### Bulk modulus, density and longitudinal speed of sound of crystals of space group Im-3m

Calculated values of the bulk modulus, density and longitudinal speed of sound are reported for 12 crystals of space group Im-3m. All calculations were performed with UPET at the PET-MAD-S 1.6 level.

\begin{tabular}{lrrr}
\hline
crystal & bulk modulus (GPa) & density (g/cm³) & longitudinal speed of sound (km/s) \\
\hline
Ta3W5 & 197 & 18.263 & 4.094 \\
Ta7Nb & 132 & 15.534 & 3.345 \\
V3W5 & 214 & 14.845 & 4.774 \\
Al4RhRu3 & 200 & 8.053 & 6.620 \\
Al4CoRu3 & 205 & 7.593 & 6.951 \\
Mg3ScAg4 & 70 & 6.111 & 4.239 \\
La4MgZn3 & 39 & 5.861 & 3.143 \\
La4Mg3Zn & 34 & 4.749 & 3.392 \\
Cs3RbI4 & 12 & 4.336 & 2.296 \\
Cs3RbBr4 & 14 & 4.236 & 2.514 \\
Cs3RbCl4 & 17 & 3.768 & 2.996 \\
AlGa3F12 & 128 & 3.743 & 7.597 \\
\hline
\end{tabular}

The bulk moduli range from 12 GPa for Cs3RbI4 to 214 GPa for V3W5. Crystals with a higher bulk modulus tend to show a higher longitudinal speed of sound as well.

One counterexample is found in V3W5, whose bulk modulus is higher than that of AlGa3F12 (214 GPa against 128 GPa) while its longitudinal speed of sound is lower (4.774 km/s against 7.597 km/s). Although the bulk moduli of Ta3W5 and Al4RhRu3 are almost equal, at 197 GPa and 200 GPa, their longitudinal speeds of sound differ markedly, at 4.094 km/s and 6.620 km/s. In the series Cs3RbCl4 17 GPa, Cs3RbBr4 14 GPa, Cs3RbI4 12 GPa, where a single element is replaced by the next member down its group, the bulk modulus decreases at every step. When the crystals are divided according to whether they contain rubidium, mean bulk moduli of 14 GPa (for the 3 that do) and 135 GPa (for the others) are obtained.